Crystals that contain aluminium: calculated band gaps

The band gaps reported here for 15 crystals that contain aluminium are calculated values. I obtained them with G0W0@PBE, as implemented in VASP, and list them in the table. I took the crystal structures from earlier relaxations performed with PBEsol. The mean atomic mass follows from the formula and does not depend on the calculations.

| crystal | band gap (eV) | mean atomic mass (u) |
|---|---|---|
| Al3Ga2InN6 (P3m1) | 2.3 | 35 |
| Al2O3 (R-3c) | 8.8 | 20 |
| AlAg2F5 (P4/mmm) | 4.7 | 42 |
| AlBPN (I2_12_12_1) | 1.3 | 21 |
| Al2S3 (R-3c) | 3.5 | 30 |
| YAlAsP (R3m) | 2.0 | 55 |
| AlBN2 (Pmc2_1) | 5.5 | 16 |
| Al2GaAs3 (I-4m2) | 1.9 | 58 |
| Al2Ga2As3P (Amm2) | 1.8 | 56 |
| AlGa2Sb3 (I-4m2) | 1.1 | 89 |
| Cs2AlAgF6 (Fm-3m) | 6.9 | 51 |
| Al3InN4 (P3m1) | 2.6 | 31 |
| Al2GaBSb4 (Pmm2) | 0.6 | 78 |
| Ga3AlAs4 (P-43m) | 1.6 | 67 |
| LaAlSe3 (I-4m2) | 1.2 | 81 |

At 8.8 eV, the band gap of Al2O3 is the largest in the table. The smallest band gap, 0.6 eV, belongs to Al2GaBSb4. I observe a general tendency for the band gap to be smaller in crystals whose mean atomic mass is higher, with some exceptions. An exception is Cs2AlAgF6: its mean atomic mass of 51 u is higher than that of AlBPN (21 u), but its band gap is larger, 6.9 eV compared with 1.3 eV. I find a mean band gap of 1.6 eV for the 6 crystals that contain gallium, and of 4.1 eV for the rest.